The band gap, lattice parameter c, lattice parameter b and mean nearest-neighbour distance of 9 crystals of space group Pm that contain nitrogen were calculated with HSE06, using the unnamed plane-wave code, and are given in the table.

```
crystal     band gap (eV)  c (Å)  b (Å)  mean nearest-neighbour distance (Å)
Ta2VCN2               0.0   5.14  2.834                                 2.05
Ta2WCN2               0.0   5.21  2.878                                 2.07
Ta2RuCN2              0.0   5.23  2.926                                 2.02
Ta2NbCN2              0.0   5.26  2.917                                 2.08
Si5SnN8               4.6   7.85  2.983                                 1.75
Si3Ge2SnN8            4.1   7.97  3.044                                 1.77
Si2Ge3SnN8            3.8   8.05  3.070                                 1.79
SiGe4SnN8             3.4   8.11  3.104                                 1.82
Ge5SnN8               3.1   8.19  3.134                                 1.84
```

The 4 crystals that contain tantalum have a mean band gap of 0.0 eV, the rest 3.8 eV. Mean nearest-neighbour distance tends to be smaller where band gap is larger.